Listed below are the minimum direct gap, volume per atom and density of 8 crystals that contain rhodium, as calculated using PBE and the Quantum ESPRESSO code. Only the mean atomic mass is taken directly from the formula rather than from the calculations.

| crystal | structure | minimum direct gap (eV) | volume per atom (Å³) | density (g/cm³) | mean atomic mass (u) |
|---|---|---|---|---|---|
| Rb4AuRhC4 | P-3m1 | 0.640 | 27.8 | 4.126 | 68.98 |
| Li2CoRhO4 | C2/m | 1.006 | 8.9 | 5.575 | 29.96 |
| NaRhO2 | R-3m | 1.322 | 11.2 | 5.844 | 39.47 |
| NaRhO2 | Fd-3m | 1.314 | 11.2 | 5.871 | 39.47 |
| LiRhO2 | Fd-3m | 1.336 | 9.9 | 5.973 | 35.46 |
| Rh2S3 | R-3c | 0.640 | 16.6 | 6.059 | 60.40 |
| LiRhO2 | R-3m | 1.363 | 9.7 | 6.062 | 35.46 |
| Rh2O3 | R-3c | 0.815 | 10.9 | 7.738 | 50.76 |

For the 3 crystals that contain lithium, the mean minimum direct gap amounts to 1.235 eV. The remaining crystals average 0.946 eV. As a rule, though not without exceptions, crystals whose mean atomic mass is higher have a smaller minimum direct gap. An exception is NaRhO2 (R-3m): its mean atomic mass (39.47 u) is higher than that of Li2CoRhO4 (29.96 u), yet its minimum direct gap (1.322 eV) is larger than that of Li2CoRhO4 (1.006 eV).